The band gap, density and formation energy in this table came from rSCAN calculations run in GPAW 26.7.0, one for each of the 8 crystals of three elements.

| crystal | structure | band gap (eV) | density (g/cm³) | formation energy (eV/atom) |
|---|---|---|---|---|
| TaNbW2 | Heusler | 0.0 | 15.880 | -0.064 |
| TiNbRu2 | Heusler | 0.0 | 9.434 | -0.520 |
| VMoGe4 | Pmc2_1 | 0.0 | 7.880 | -0.130 |
| NiRuSi | half-Heusler | 0.0 | 7.613 | 0.054 |
| ZrSeO | half-Heusler | 1.2 | 5.857 | -1.679 |
| In2CS | P3m1 | 0.0 | 5.467 | 0.098 |
| AlGa5As6 | P3m1 | 1.1 | 4.985 | -0.491 |
| TiSnCl6 | Fm-3m | 1.7 | 2.332 | -1.450 |

Looking down the density column, TaNbW2 came out on top with 15.880 g/cm³, while TiSnCl6 was at the other end with 2.332 g/cm³. Crystals whose band gap was larger usually had a density that was lower, with some exceptions. One exception was ZrSeO against In2CS. ZrSeO had the larger band gap (1.2 eV against 0.0 eV), yet its density was higher, 5.857 g/cm³ against 5.467 g/cm³.